Worked example: density of states near the Fermi level and Fermi velocity of crystals that contain aluminium

Here we look at 15 crystals that contain aluminium. Their density of states near the Fermi level and Fermi velocity, given in the table, come from calculations with PBE carried out in FLEUR MaX-R8.1. The crystal structures used here had been relaxed beforehand with another method, PBEsol.

| crystal | DOS within 0.2 eV of the Fermi level (states/eV per atom) | mean Fermi velocity (×10⁵ m/s) |
|---|---|---|
| AlGa (R-3m) | 0.405 | 13.9 |
| AlInPt (half-Heusler) | 0.380 | 10.9 |
| Al3Ag (P-3m1) | 0.331 | 10.8 |
| AlInSbAs (Pmm2) | 0.398 | 9.3 |
| AlCuPt (half-Heusler) | 0.406 | 9.0 |
| AlAg (P3m1) | 0.277 | 8.1 |
| AlAuSn2 (P-3m1) | 0.386 | 7.3 |
| AlRe3 (R-3m) | 0.724 | 4.7 |
| AlMo3 (R-3m) | 0.827 | 4.3 |
| TaAlCoCu (P4mm) | 0.609 | 3.6 |
| NbAlCoRu (P4mm) | 0.715 | 2.9 |
| AlCoNiIr (Pmmm) | 1.204 | 2.5 |
| AlCo2Ir (Immm) | 1.001 | 2.4 |
| AlCo2Ag (P4/mmm) | 1.166 | 1.9 |
| AlCoNi (I4mm) | 1.377 | 1.8 |

Broadly speaking, the crystals with a higher Fermi velocity are those with a lower density of states near the Fermi level, though the link is a tendency rather than a rule. A case that runs against it is AlGa, whose Fermi velocity of 13.9 ×10⁵ m/s exceeds the 8.1 ×10⁵ m/s of AlAg, while its density of states near the Fermi level of 0.405 states/eV per atom is higher than the value for AlAg, 0.277 states/eV per atom.